Listed below are the Poisson's ratio, bulk modulus and transverse speed of sound of 13 crystals of space group Aem2, as calculated with MACE-MPA-0 in MACE.

| crystal | Poisson's ratio | bulk modulus (GPa) | transverse speed of sound (km/s) |
|---|---|---|---|
| ZnCu2PbTe4 | 0.39 | 35.2 | 1.16 |
| TiZnCu2Te4 | 0.37 | 41.6 | 1.45 |
| AlInAg2Se4 | 0.37 | 42.5 | 1.52 |
| ZnAg2SnS4 | 0.37 | 50.4 | 1.76 |
| CuInS2 | 0.34 | 59.1 | 2.13 |
| La2TeSO2 | 0.34 | 83.3 | 2.25 |
| Zn2GaAgS4 | 0.33 | 65.0 | 2.38 |
| ZnCu2GeTe4 | 0.33 | 44.2 | 1.75 |
| Mg2ZnHgTe3Se | 0.33 | 37.6 | 1.72 |
| CsErSe3S | 0.30 | 38.4 | 1.80 |
| CaCu2GeTe4 | 0.29 | 28.5 | 1.63 |
| Mg2SiSnN4 | 0.28 | 133.1 | 4.05 |
| In2CdTe2Se2 | 0.28 | 24.8 | 1.56 |

At the top end of the bulk modulus range stands Mg2SiSnN4 with 133.1 GPa. The bottom end is In2CdTe2Se2 with 24.8 GPa. A higher transverse speed of sound usually goes with a higher bulk modulus in this table, with some exceptions. Against this tendency, Mg2ZnHgTe3Se has a higher transverse speed of sound than AlInAg2Se4 (1.72 km/s against 1.52 km/s) but a lower bulk modulus (37.6 GPa against 42.5 GPa).